Table of formation energy and volume per atom for crystals of space group I-43d

Below are the formation energy and volume per atom of 11 crystals of space group I-43d, all calculated with PBE+U in VASP.

| crystal | formation energy (eV/atom) | volume per atom (Å³) |
|---|---|---|
| Gd3Au3As4 | -0.820 | 22.31 |
| Eu3Ni3Sb4 | -0.534 | 23.46 |
| Eu3Co3Sb4 | -0.344 | 23.52 |
| Gd3Fe3Pb4 | 0.038 | 24.51 |
| Eu3Cu3Sb4 | -0.550 | 24.80 |
| Eu3Rh3Sb4 | -0.630 | 25.10 |
| Eu3Zn3Sb4 | -0.642 | 26.48 |
| Eu3Cu3Bi4 | -0.425 | 26.82 |
| Eu3Ga3Sn4 | -0.471 | 27.26 |
| Eu3Au3Sb4 | -0.698 | 27.53 |
| Eu3Ag3Sb4 | -0.542 | 27.95 |

Looking at volume per atom, Eu3Ag3Sb4 comes out highest at 27.95 Å³ and Gd3Au3As4 lowest at 22.31 Å³. I can't see any clear relation between the volume per atom and the formation energy in this table.